Here, 16 sheets that contain indium are listed with their mean nearest-neighbour distance and band gap. Each value was computed with r2SCAN in VASP 6.6.1.

```
crystal        mean nearest-neighbour distance (Å)  band gap (eV)
In2GeTe4                                    2.9114           0.00
VInGeC                                      2.3152           0.00
V3Ga2InGe3C3                                2.2590           0.00
GaInGeTe4                                   2.8511           0.00
InSnBiTe4                                   3.0461           0.44
ScInSb6Te4Se8                               2.8003           0.67
GaIn3Te2Se2                                 2.6519           1.50
In6Te3Se2S                                  2.6893           1.77
Ga2In6TeSe6S                                2.5680           1.87
InTe                                        2.8235           1.87
GaIn3Se4                                    2.5779           1.90
InF                                         2.3036           2.13
Al5InSe4S2                                  2.3992           2.25
InI                                         3.1819           2.61
InBr                                        2.9594           2.92
InCl                                        2.7907           3.25
```

A similar mean nearest-neighbour distance does not mean a similar band gap. GaInGeTe4 and InTe show this with a mean nearest-neighbour distance of 2.8511 Å and 2.8235 Å, but a band gap of 0.00 eV and 1.87 eV. I could not find a clear trend between the mean nearest-neighbour distance and the band gap in this table. The 4 crystals that contain germanium have a mean band gap of 0.00 eV. The other crystals have a mean band gap of 1.93 eV.